For 15 crystals of space group P6/mmm, the table gives the elastic constant C12 and volume per atom. These are calculated values, obtained with MACE-MPA-0 in MACE 0.3.16.

| crystal | C12 (GPa) | volume per atom (Å³) |
|---|---|---|
| ScRe6Ge6 | 191 | 15.99 |
| Al2Mo | 158 | 15.03 |
| LaDyRu6B4 | 154 | 13.65 |
| MgGa6Ir6 | 143 | 16.14 |
| ScRh5 | 129 | 16.63 |
| CoRuSn2 | 127 | 18.47 |
| ZrNi6Si6 | 105 | 12.23 |
| Zn3Tl2TeN2 | 87 | 25.34 |
| Ag2Hg | 71 | 19.57 |
| MnCoSn2 | 65 | 17.87 |
| LiZn3B | 63 | 14.46 |
| SrSi2 | 61 | 22.96 |
| Cs2Zn3SeN2 | 55 | 29.88 |
| Cs2Zn3TeN2 | 50 | 30.15 |
| YGa2 | 40 | 21.16 |

If we compare two crystals, the one with the larger volume per atom will in most cases have the lower elastic constant C12. CoRuSn2 and LiZn3B go against the tendency. Although the volume per atom of CoRuSn2 is larger (18.47 Å³ versus 14.46 Å³), its elastic constant C12 is higher than that of LiZn3B (127 GPa versus 63 GPa). Averaged over the 4 crystals that contain zinc, the elastic constant C12 is 64 GPa, compared with 113 GPa for the remaining crystals.